# Calculated volume per atom and density of crystals of space group P3m1

Calculations with PBE in VASP have given us the volume per atom and density of 9 crystals of space group P3m1, which are set out in the table below. The mean atomic mass in the table is not a result of the calculations but follows directly from the formula. Since PBE typically overestimates volumes slightly, the densities it gives are slightly lower than measured.

```
crystal,mean atomic mass (u),volume per atom (Å³),density (g/cm³)
ZnBe2O3,22,8.65,4.2
B5P,14,9.93,2.4
Al2GaN3,28,11.03,4.2
Zr3AlN4,45,12.16,6.1
Li2AlO,14,12.90,1.8
CaTi2N2,33,13.37,4.1
Zn5O2,51,14.26,6.0
LuPbSe3Br,116,29.11,6.6
Ba2Mo2Te,119,34.06,5.8
```

The largest volume per atom in the table belongs to Ba2Mo2Te (34.06 Å³), and the smallest to ZnBe2O3 (8.65 Å³). There is a general tendency for the volume per atom to be larger where the mean atomic mass is higher, even if not every crystal follows it. Against this trend, Al2GaN3 combines a higher mean atomic mass than Li2AlO (28 u versus 14 u) with a volume per atom that is smaller (11.03 Å³ versus 12.90 Å³).